For 18 films with (100) faces I computed electron affinity and band gap at the PBE+D3(BJ) level in GPAW 26.7.0. The table gives the values. For the structures, I used those obtained earlier by relaxation with PBEsol.

```
crystal             crystal structure                     film  electron affinity (eV)  band gap (eV)
SiGeO4(100)                      Cmmm                   12.1 Å                     5.3           2.63
Mg10Zn3Sn2O15(100)                  –  13 Å, Sn at the surface                     4.2           0.93
MgPbO2(100)                    P4/nmm                    6.0 Å                     3.0           1.56
Mg3H2Cl4(100)                       –   7 Å, Cl at the surface                     3.1           4.45
SnO2(100)                      rutile                    7.2 Å                     6.2           1.58
Ga2InAs2P(100)                  I-4m2                    4.0 Å                     3.6           1.26
Mg3H2Cl2F2(100)                     –    7 Å, F at the surface                     2.0           4.72
Sb2PClO(100)                   P4/nmm                    7.8 Å                     4.0           0.54
AlGa2Sb3(100)                    Imm2                    8.7 Å                     4.0           0.64
Mg4ZnO5(100)                        –  13 Å, Mg at the surface                     4.0           0.22
Mg3H2I2Cl2(100)                     –    7 Å, I at the surface                     3.2           2.48
Ga2O3(100)                       C2/m                   11.9 Å                     5.0           2.19
GaIn2P3(100)                    I-4m2                    6.1 Å                     4.7           0.42
GaInO3(100)                      C2/m                   12.7 Å                     5.0           1.78
In2CuAgS4(100)                    I-4                   11.2 Å                     4.0           0.98
Zn3Se2S(100)                   Cmc2_1                    5.9 Å                     3.5           2.58
Al2InAsP2(100)                   Imm2                    8.0 Å                     4.1           1.30
Cu2GeSe3(100)                    Imm2                    4.0 Å                     4.2           0.54
```

Comparing the electron affinity with the band gap, I find no consistent pattern. The largest electron affinity in the table belongs to SnO2(100) (6.2 eV), the smallest to Mg3H2Cl2F2(100) (2.0 eV).